We calculated the minimum direct gaps of 10 crystals of space group R-3m with GLLB-SC, using GPAW 26.7.0, and collect the results here. All calculations start from structures relaxed with rev-vdW-DF2. The column with the mean atomic mass needs no calculation, since it follows from the formula.

```
crystal	minimum direct gap (eV)	mean atomic mass (u)
Bi2TeSe2	1.25	141
BaSnCl4	6.09	66
PbBr2	4.52	122
CaCl2	9.17	37
GeI2	3.09	109
PbI2	3.72	154
Sb2TeSe2	0.58	106
CdSnF4	4.84	51
Pb3P2O8	5.94	62
ZnCl2	6.82	45
```

- The minimum direct gap and the mean atomic mass tend to move in opposite directions, so a larger minimum direct gap usually comes with a lower mean atomic mass.
- One exception is PbI2, with a minimum direct gap of 3.72 eV and a mean atomic mass of 154 u, compared with Sb2TeSe2, with a minimum direct gap of 0.58 eV and a mean atomic mass of 106 u. Its minimum direct gap is larger, but its mean atomic mass is higher.
- In this table, CaCl2 has the largest minimum direct gap, at 9.17 eV, and Sb2TeSe2 the smallest, at 0.58 eV.